### Data set: maximum shift of a host atom and defect formation energy of oxygen interstitials in crystals that contain selenium

Each row of the table corresponds to one of 8 oxygen interstitials in crystals that contain selenium and gives its maximum shift of a host atom and defect formation energy. The values were calculated with r2SCAN+D3(BJ) using VASP.

```
crystal,crystal structure,defect,max. shift of a host atom (Å),defect formation energy (eV)
Sn4SeS7,Cm,"O interstitial, cell of 25 atoms",0.4,-0.543
Pt2SnSe6,P-3m1,"O interstitial, cell of 37 atoms",0.6,-0.380
Sb2Te2Se,Cm,"O interstitial, cell of 31 atoms",0.6,-0.846
PtSeS,P3m1,"O interstitial, cell of 37 atoms",0.3,-0.039
TiSnSeS3,P3m1,"O interstitial, cell of 37 atoms",0.7,-0.989
HfTiSe4,P-3m1,"O interstitial, cell of 25 atoms",1.1,-1.718
PtSnSe2S2,P3m1,"O interstitial, cell of 25 atoms",0.5,-0.892
NbSe2,P6_3/mmc,"O interstitial, cell of 25 atoms",0.6,-1.294
```

Among the crystals listed, the highest defect formation energy belongs to the O interstitial in PtSeS (-0.039 eV) and the lowest defect formation energy to the O interstitial in HfTiSe4 (-1.718 eV). Looking at the defect formation energy and the maximum shift of a host atom side by side, one tends to fall as the other rises: a higher defect formation energy mostly comes with a smaller maximum shift of a host atom. Set against the O interstitial in PtSnSe2S2, the O interstitial in Pt2SnSe6 breaks the pattern: with -0.380 eV its defect formation energy is higher than the -0.892 eV of the O interstitial in PtSnSe2S2, but with 0.6 Å its maximum shift of a host atom is larger than the 0.5 Å of the O interstitial in PtSnSe2S2. Averaged over the 3 crystals that contain platinum, the defect formation energy is -0.437 eV. For the remaining crystals the mean is -1.078 eV. Every defect is treated as neutral, and its energy is given for the exchange of atoms with the pure elements.